## The effective electron mass and band gap of single layers

Calculations with PW91, run in SIESTA, supply the effective electron mass and band gap of the 10 single layers in the table.

```
crystal  electron mass (mₑ)  band gap (eV)
PbCl2                  0.46            3.1
ScTeI                  0.84            1.4
YTeI                   0.69            2.1
PbI2                   0.29            2.6
BiTeI                  0.20            1.6
InS                    0.43            2.0
ZrSe2                  0.38            0.5
HfSe2                  0.34            0.7
PbBr2                  0.36            2.8
SnSe2                  0.34            0.8
```

BiTeI has the smallest effective electron mass of the set and ScTeI the largest, with 0.20 mₑ and 0.84 mₑ. The band gap and the effective electron mass show no clear relation in this table. Averaged over the 3 crystals that contain tellurium, the effective electron mass comes to 0.58 mₑ, compared with 0.37 mₑ for the rest.